# Values of densities of states near the Fermi level for crystals of space group P4/mbm

This table lists the densities of states near the Fermi level of 9 crystals of space group P4/mbm, calculated with LDA in VASP. Before these calculations, all structures had been relaxed with PBEsol. The mean atomic mass column comes straight from the chemical formula, not from the calculations.

```
crystal   mean atomic mass (u)  DOS within 0.2 eV of the Fermi level (states/eV per atom)
Ta3Ga2                   136.5                                                      0.331
Hf3Ge2                   136.1                                                      0.702
Y3Au2                    132.1                                                      1.212
La2MgGe2                  89.5                                                      0.385
Nb3Ga2                    83.6                                                      0.404
Zr3Ga2                    82.6                                                      1.075
SrRuO3                    47.3                                                      0.662
SrNbO3                    45.7                                                      0.246
Cr3B2                     35.5                                                      0.779
```

The density of states near the Fermi level ranges from 0.246 states/eV per atom for SrNbO3 up to 1.212 states/eV per atom for Y3Au2. For this set, the mean atomic mass and the density of states near the Fermi level look largely unrelated.